For 6 crystals of space group P-62m, the density, maximum zone-centre phonon frequency without LO shift and minimum optical phonon frequency were computed at the PBE level in SIESTA 5.4.2 and are listed here.

```
crystal,density (g/cm³),"max. phonon at Γ, no LO shift (cm⁻¹)",min. optical phonon at Γ (cm⁻¹)
CaAgAs,5.606,230,74.5
Y3Te3N,5.505,609,63.2
Lu3Te3N,7.997,639,45.9
Sc3Te3N,5.033,627,37.5
Rb5CuSe3,3.318,175,21.4
CaInAs,4.801,155,-65.8
```

Lu3Te3N came out with the highest density, 7.997 g/cm³, while Rb5CuSe3 had the lowest density, 3.318 g/cm³. As a tendency, a higher minimum optical phonon frequency went with a higher density in this table. Comparing CaAgAs with Lu3Te3N gave an exception. CaAgAs had a higher minimum optical phonon frequency, 74.5 cm⁻¹ against 45.9 cm⁻¹, and still a density that was lower, 5.606 g/cm³ against 7.997 g/cm³. For the 3 crystals that contain tellurium, the mean density came to 6.178 g/cm³, compared with 4.575 g/cm³ for the others. A negative entry in the phonon table marked an imaginary frequency, and such an entry showed that the structure was not stable in this form.